### Crystals that contain aluminium: density of states near the Fermi level and volume per atom

For 7 crystals that contain aluminium I computed the density of states near the Fermi level and volume per atom using mBEEF as implemented in VASP. The values are collected below.

\begin{tabular}{lrrr}
\hline
crystal & structure & DOS within 0.2 eV of the Fermi level (states/eV per atom) & volume per atom (Å³) \\
\hline
Nb6AlGa & Pm-3 & 1.3 & 16.9 \\
NbAl3 & I4/mmm & 0.1 & 15.6 \\
TiAl3 & Cu3Au type & 0.5 & 15.4 \\
Al2Mo3 & P4/mbm & 0.7 & 15.0 \\
Al3NiAg2 & P4/mmm & 0.2 & 14.4 \\
Al2Cu & P2\_1/m & 0.3 & 14.1 \\
Al3Co2 & P-3m1 & 0.8 & 13.1 \\
\hline
\end{tabular}

The volume per atom ranges from 13.1 Å³ for Al3Co2 to 16.9 Å³ for Nb6AlGa. The density of states near the Fermi level and the volume per atom appear unrelated here.